# Crystals of three elements: transverse speed of sound, band gap and elastic constant C12

Calculated values of transverse speed of sound, band gap and elastic constant C12 are reported here for 9 crystals of three elements. All calculations used LDA as implemented in CP2K 2026.2.

| crystal | transverse speed of sound (km/s) | band gap (eV) | C12 (GPa) |
|---|---|---|---|
| Zr4CN3 (Pm-3m) | 4.93 | 0.00 | 115.39 |
| MgGeN2 (P3m1) | 4.20 | 0.37 | 100.17 |
| SiGeO4 (F-43m) | 4.15 | 4.79 | 119.18 |
| MgSiP2 (I-42d) | 3.91 | 1.29 | 53.30 |
| MgSnO3 (R-3) | 3.86 | 2.88 | 123.94 |
| AlGa2P3 (I-4m2) | 3.85 | 1.47 | 33.28 |
| Al3As2P (I-4m2) | 3.65 | 1.43 | 30.97 |
| CdSn3S4 (Pm-3m) | 2.41 | 0.00 | 24.33 |
| Al2HgTe4 (P-42m) | 1.76 | 1.05 | 38.76 |

The highest elastic constant C12 in the table belongs to MgSnO3 (123.94 GPa), the lowest to CdSn3S4 (24.33 GPa). Crystals with a higher elastic constant C12 tend to have a higher transverse speed of sound as well. MgSnO3 and MgGeN2 do not follow this tendency. MgSnO3 has the higher elastic constant C12 (123.94 GPa against 100.17 GPa), but its transverse speed of sound is lower (3.86 km/s against 4.20 km/s). The mean elastic constant C12 is 34.34 GPa among the 3 crystals that contain aluminium and 89.39 GPa among the rest.